## Calculated bulk modulus, transverse speed of sound and volume per atom for crystals of three elements

Calculated bulk modulus, transverse speed of sound and volume per atom of 17 crystals of three elements. Method PET-OMAD-S, program UPET.

```
crystal,bulk modulus (GPa),transverse speed of sound (km/s),volume per atom (Å³)
Zr2CN (P4/mmm),231.1,4.643,12.2
WMoO6 (R-3m),224.1,4.571,13.7
Nb2SiC (P-6m2),196.1,3.812,13.6
TaNbP2 (Pmm2),189.5,3.434,15.5
Ta3NbC4 (P4/mmm),298.8,3.409,11.0
NaTaN2 (R-3m),135.9,3.381,11.8
TaNbSb2 (P1),140.3,2.514,20.7
Sc3Ni2Pt (P-3m1),119.7,2.457,16.0
In8AsP7 (Cm),56.2,2.306,25.9
RbBiS2 (R-3m),39.5,2.092,28.0
La2PSe (P4/mmm),67.7,1.943,27.1
Ba2Nb2O7 (C2/m),51.4,1.940,20.1
BaPb3Se4 (Pm-3m),45.6,1.692,30.3
Cu4I3Br (P-43m),49.2,1.616,25.2
RbLi3I4 (Pm-3m),17.8,1.539,34.0
Cd4Te3Se (Amm2),42.6,1.530,32.7
PtRhPb4 (I422),83.6,1.334,22.4
```

Bulk modulus is highest for Ta3NbC4 (298.8 GPa) and lowest for RbLi3I4 (17.8 GPa). Mostly, a crystal with a higher bulk modulus has a smaller volume per atom. For WMoO6 the bulk modulus is higher than for NaTaN2 (224.1 GPa, 135.9 GPa), but the volume per atom is larger (13.7 Å³, 11.8 Å³). The 3 crystals that contain carbon have a mean bulk modulus of 242.0 GPa, the others 90.2 GPa.